Films that contain oxygen: minimum direct gap and ionisation energy

The data cover 6 films that contain oxygen. For each one the table gives the minimum direct gap and ionisation energy. We calculated them with RPBE, using Quantum ESPRESSO. The crystal structures were relaxed with PBE before these calculations.

```
crystal      crystal structure    film  minimum direct gap (eV)  ionisation energy (eV)
Rh2O3(0001)               R-3c   9.4 Å                      0.5                    4.86
ZnO(10-10)            wurtzite  11.4 Å                      1.0                    5.67
Ga2O3(100)                C2/m  18.2 Å                      2.2                    6.92
SiGeO4(001)             P2_1/c   9.4 Å                      2.7                    6.99
ZnWO4(001)                P2/c  10.0 Å                      3.5                    7.62
SiO2(0001)              P3_221  11.0 Å                      3.9                    8.27
```

The order by ionisation energy and the order by minimum direct gap are identical in this table. The largest minimum direct gap belongs to SiO2(0001) (3.9 eV). The smallest minimum direct gap belongs to Rh2O3(0001) (0.5 eV).